Below are 13 films that contain sulfur with their mean nearest-neighbour distance, work function and surface energy. The values come from PBEsol calculations in VASP.

| crystal | crystal structure | film | mean nearest-neighbour distance (Å) | work function (eV) | surface energy (J/m²) |
|---|---|---|---|---|---|
| LuS(110) | rock salt | 5.6 Å | 2.61 | 3.166 | 1.2 |
| KNbS2(11-20) | P6_3/mmc | 8.5 Å | 2.58 | 2.734 | 1.1 |
| MnS2(001) | Pa-3 | 5.4 Å | 2.21 | 4.746 | 1.0 |
| RhWS2O2(010) | Cmmm | 8.0 Å | 2.10 | 5.473 | 0.7 |
| NiS(11-20) | NiAs type | 5.1 Å | 2.22 | 5.180 | 0.7 |
| LaS(001) | rock salt | 14.5 Å | 2.85 | 2.318 | 0.7 |
| PtS2(001) | Pnnm | 9.2 Å | 2.25 | 5.026 | 0.6 |
| Pb2SeS(11-20) | R-3m | 6.4 Å | 2.89 | 4.378 | 0.6 |
| Pb5Se2S3(11-20) | R-3m | 6.3 Å | 2.78 | 4.269 | 0.6 |
| NbS2(001) | I4_1/amd | 11.9 Å | 2.39 | 5.144 | 0.6 |
| SnS(110) | rock salt | 10.1 Å | 2.74 | 3.967 | 0.5 |
| PbSnS2(100) | C2/m | 14.4 Å | 2.76 | 4.049 | 0.5 |
| NiS2(001) | Pa-3 | 8.3 Å | 2.15 | 4.884 | 0.4 |

The work function tends to fall as the mean nearest-neighbour distance rises. Pb2SeS(11-20) and KNbS2(11-20) go against this: Pb2SeS(11-20) has the larger mean nearest-neighbour distance (2.89 Å against 2.58 Å), yet its work function is larger (4.378 eV against 2.734 eV). The largest work function belongs to RhWS2O2(010) (5.473 eV) and the smallest to LaS(001) (2.318 eV).